We report calculated elastic constant C11 and volume per atom for 6 crystals of space group P-6m2. Calculations used PBE+D3(BJ) in VASP 6.6.1. Mean atomic mass is determined by the formula and was not computed.

| crystal | mean atomic mass (u) | C11 (GPa) | volume per atom (Å³) |
|---|---|---|---|
| WMoTe2Se2 | 115.5 | 167.34 | 21.9 |
| TaWSe2S2 | 97.8 | 193.52 | 19.3 |
| Ga2TeSe | 86.5 | 80.04 | 27.2 |
| GaInSeS | 73.9 | 79.51 | 25.3 |
| ZrWS4 | 67.2 | 167.45 | 19.3 |
| Ga2SeS | 62.6 | 100.83 | 22.8 |

Averaged over the 3 crystals that contain tungsten, the volume per atom is 20.2 Å³. The other crystals average 25.1 Å³. The data show a general trend of volume per atom falling with increasing elastic constant C11. For Ga2TeSe and GaInSeS the trend does not hold: Ga2TeSe has the higher elastic constant C11 (80.04 GPa, 79.51 GPa for GaInSeS), and its volume per atom of 27.2 Å³ is larger than the 25.3 Å³ of GaInSeS.